# Computed values: net spin moment per atom and band gap of crystals that contain fluorine

Below are the net spin moment per atom and band gap of 6 crystals that contain fluorine. We calculated them with TPSS, using VASP. Before these calculations, each crystal structure had been relaxed with PBEsol. One column is different: the mean atomic mass is taken from the formula, not from the calculations.

| crystal | structure | net moment per atom (μB) | band gap (eV) | mean atomic mass (u) |
|---|---|---|---|---|
| SrMnSbF | P4/nmm | 0.000 | 0.389 | 70.83 |
| RbMnF3 | cubic perovskite | 0.000 | 3.161 | 39.48 |
| NaMnF3 | cubic perovskite | 0.000 | 1.390 | 26.98 |
| BaNiF4 | Cmc2_1 | 0.333 | 1.567 | 45.34 |
| Cs2CoCuF6 | Fm-3m | 0.372 | 0.000 | 50.23 |
| Cs2NaCoF6 | Fm-3m | 0.400 | 0.000 | 46.17 |

On the whole, a crystal with a larger net spin moment per atom has a smaller band gap. This is a tendency, not a law. Compare BaNiF4 and SrMnSbF. BaNiF4 has the larger net spin moment per atom, 0.333 μB against 0.000 μB. But its band gap, 1.567 eV, is larger than the 0.389 eV of SrMnSbF.